The following 6 crystals of space group P-3m1 were calculated with PBEsol+D3(BJ) in Quantum ESPRESSO, and the table gives their band gaps. The crystal structures had been relaxed with PBE+D3(BJ) before these calculations. Mean atomic masses in the table are derived from the formulae, not from the calculations.

| crystal | band gap (eV) | mean atomic mass (u) |
|---|---|---|
| CaH2O2 | 4.16 | 15 |
| AlBN2 | 2.11 | 16 |
| CdH2O2 | 1.52 | 29 |
| GaInSe2 | 0.33 | 86 |
| AlBAs2 | 0.00 | 47 |
| AlBP2 | 0.00 | 25 |

Crystals with a larger band gap tend to have a lower mean atomic mass, though not in every case. The tendency does not hold for GaInSe2 compared with AlBP2. With a larger band gap (0.33 eV, against 0.00 eV for AlBP2), GaInSe2 has a higher mean atomic mass, 86 u against 25 u.